## Computed effective hole mass, minimum optical phonon frequency and effective electron mass for a set of crystals of space group P-43m

For 9 crystals of space group P-43m, the effective hole mass, minimum optical phonon frequency and effective electron mass were calculated with PBEsol using VASP 6.6.1, and the results are given below.

| crystal | hole mass (mₑ) | min. optical phonon at Γ (cm⁻¹) | electron mass (mₑ) |
|---|---|---|---|
| NaSrIn3P4 | 0.171 | 63 | 0.05 |
| ZnCd3Te4 | 0.152 | 35 | 0.06 |
| Zn4Te3Se | 0.182 | 53 | 0.09 |
| Sn3As4 | 0.354 | 56 | 0.16 |
| NbAu3Se4 | 0.399 | 35 | 0.19 |
| Al4P3N | 0.397 | 145 | 0.22 |
| LuSc3N4 | 1.622 | 166 | 0.79 |
| NbCu3Se4 | 0.579 | 73 | 1.05 |
| NbAg3Se4 | 0.593 | 44 | 1.17 |

- Of all entries, NbAg3Se4 has the largest effective electron mass, at 1.17 mₑ, and NaSrIn3P4 the smallest, at 0.05 mₑ.
- For most crystals in the table, a larger effective electron mass is accompanied by a larger effective hole mass.
- Against this tendency, the effective hole mass of ZnCd3Te4 (0.152 mₑ) is smaller than that of NaSrIn3P4 (0.171 mₑ), even though the effective electron mass of ZnCd3Te4 (0.06 mₑ) is larger than that of NaSrIn3P4 (0.05 mₑ).